### Calculated substitution energy, change in volume per atom and distance to the site's neighbours of point defects in crystals that contain zirconium

The table below lists the substitution energy, change in volume per atom and distance to the site's neighbours of 13 point defects in crystals that contain zirconium. All values were calculated with MACE-MPA-0 in MACE 0.3.16.

| crystal | crystal structure | defect | substitution energy (eV) | change in volume (%) | mean distance to neighbours (Å) |
|---|---|---|---|---|---|
| ZrTaCN | P4/mmm | Se-doped, cell of 32 atoms | 4.002 | 3.66 | 2.47 |
| ZrHfO4 | P-4m2 | Y-doped, cell of 24 atoms | 1.805 | 3.39 | 2.30 |
| Zr4CN3 | Cmmm | S-doped, cell of 32 atoms | 1.421 | 2.60 | 2.48 |
| Zr4HfN5 | I4/m | Cl-doped, cell of 40 atoms | 4.033 | 2.38 | 2.53 |
| ZrHfTiN3 | P3m1 | B-doped, cell of 24 atoms | 1.984 | 1.35 | 2.30 |
| ZrHfC2 | R-3m | B-doped, cell of 28 atoms | 1.368 | 1.02 | 2.39 |
| Zr2NbN3 | P-3m1 | C-doped, cell of 24 atoms | 1.282 | 0.35 | 2.29 |
| ZrNi2Si2 | I4/mmm | Cu-doped, cell of 25 atoms | 0.815 | 0.31 | 2.32 |
| Zr3N2 | R-3c | O-doped, cell of 30 atoms | −1.648 | 0.13 | 2.32 |
| Zr2InN | P6_3/mmc | Hf-doped, cell of 32 atoms | 0.090 | −0.23 | 2.22 |
| Zr2InC | P6_3/mmc | Al-doped, cell of 32 atoms | 0.315 | −0.89 | 3.24 |
| Zr3HfO8 | Amm2 | Ta-doped, cell of 24 atoms | 1.563 | −1.58 | 1.92 |
| MgZrN2 | R-3m | Al-doped, cell of 28 atoms | 0.149 | −1.98 | 2.17 |

The substitution energy ranges from −1.648 eV for O-doped Zr3N2 to 4.033 eV for Cl-doped Zr4HfN5. In most cases, a higher substitution energy goes together with a larger change in volume per atom. One exception: Ta-doped Zr3HfO8 has a higher substitution energy than Cu-doped ZrNi2Si2 (1.563 eV against 0.815 eV), while the change in volume per atom of Ta-doped Zr3HfO8 is smaller (−1.58 % against 0.31 %). Taking the 5 crystals that contain hafnium as one group, their mean substitution energy is 2.151 eV. The remaining crystals have a mean of 0.803 eV. Defect energies are for neutral defects, with atoms exchanged with the pure elements.